**Change in volume per atom, distance to the site's neighbours and maximum atomic spin moment in point defects in crystals that contain lithium**

For this comparison I took 9 point defects in crystals that contain lithium and calculated their change in volume per atom, distance to the site's neighbours and maximum atomic spin moment with PBEsol, using VASP 6.6.1.

```
crystal,crystal structure,defect,change in volume (%),mean distance to neighbours (Å),max. spin moment of an atom (μB)
LiBO2,I-42d,12.5% Zn,6.3,1.8587,0.13
NaLiTaNbO6,R3,"Cd-doped, cell of 40 atoms",2.4,2.3206,0.15
K3Li3AsP,R3m,"Sn-doped, cell of 32 atoms",3.0,2.7126,0.25
Li3PO4,Pmn2_1,"F-doped, cell of 32 atoms",2.5,1.7979,0.28
LiFeAs,P4/nmm,12.5% Ga,-0.4,2.6634,0.53
Li2InNi,F-43m,25% Co,0.0,2.6471,0.83
LiNO3,R-3c,"Co-doped, cell of 40 atoms",-0.9,2.0564,1.97
Li6CoCl8,Fm-3m,"Zn-doped, cell of 30 atoms",-0.1,2.4507,2.19
LiFeO2,I4_1/amd,"Zn-doped, cell of 32 atoms",0.7,2.0674,2.62
```

The change in volume per atom tells me little about the distance to the site's neighbours here. The two do not seem to be related in any clear way. Splitting the table in two, I get a mean distance to the site's neighbours of 2.0202 Å for the 5 crystals that contain oxygen and of 2.6185 Å for the rest.